## The band gap, effective electron mass and formation energy of crystals of space group Cmmm from calculation

The table that follows gives calculated values of band gap, effective electron mass and formation energy for 15 crystals of space group Cmmm. All calculations were run in the unnamed code with r2SCAN.

```
crystal      band gap (eV)  electron mass (mₑ)  formation energy (eV/atom)
TiGeO4               1.712               0.636                      -2.560
Ba3HfTi2O9           2.510               0.725                      -3.480
YSc4GaN6             0.607               0.295                      -1.721
HfGeO4               2.263               0.369                      -2.710
ZrGeO4               1.986               0.405                      -2.657
BaZn3O4              0.638               0.345                      -1.696
HfSiSn2O8            2.991               0.318                      -2.496
NaLaHf2O6            3.522               0.899                      -3.483
Mg3ZnSe4             0.924               0.241                      -1.215
Ba2SrSn3O9           1.762               0.205                      -2.458
TiSiO4               1.494               0.917                      -3.035
Ba4SrZr5O15          3.751               0.519                      -3.588
InAsO4               0.775               0.199                      -1.442
InPO4                1.817               0.267                      -1.732
VAlO4                0.490               0.942                      -2.757
```

A higher formation energy generally goes along with a smaller effective electron mass in this table. The tendency is not without exceptions. Thus VAlO4 has a higher formation energy than Ba4SrZr5O15 (-2.757 eV/atom against -3.588 eV/atom), yet its effective electron mass is larger: 0.942 mₑ compared with 0.519 mₑ.

In the case of BaZn3O4 and Ba2SrSn3O9, the trend fails as well. With -1.696 eV/atom, the formation energy of BaZn3O4 is higher than that of Ba2SrSn3O9 (-2.458 eV/atom), whereas the effective electron mass of BaZn3O4, at 0.345 mₑ, is larger than the 0.205 mₑ of Ba2SrSn3O9. Averaged over the 3 crystals that contain titanium, the effective electron mass is 0.759 mₑ, whereas the others average 0.417 mₑ. Whether every crystal listed here can actually be made is not something such calculations reveal, and some are known only on paper.